Table of maximum atomic spin moments for crystals that contain lanthanum

This table collects the maximum atomic spin moments of 6 crystals that contain lanthanum. The values come from BLYP calculations carried out in SIESTA 5.4.2. Prior to the calculations, each structure was relaxed using PBEsol. Mean atomic masses are taken from the formulas, not from the calculations.

\begin{tabular}{lrr}
\hline
crystal & max. spin moment of an atom (μB) & mean atomic mass (u) \\
\hline
LaScFeBiO6 (R3) & 3.886 & 54.5 \\
La2AlFeO6 (I4/m) & 3.771 & 45.7 \\
La2MnCoSiGe (Pm) & 2.184 & 82.1 \\
La2MnCoSiGe (Pmm2) & 0.767 & 82.1 \\
LaScRuBiO6 (R3) & 0.687 & 59.0 \\
La2AlRuO6 (I4/m) & 0.650 & 50.2 \\
\hline
\end{tabular}

Of all entries, LaScFeBiO6 has the largest maximum atomic spin moment, at 3.886 μB. La2AlRuO6 has the smallest, at 0.650 μB. The maximum atomic spin moment and the mean atomic mass show no evident connection here.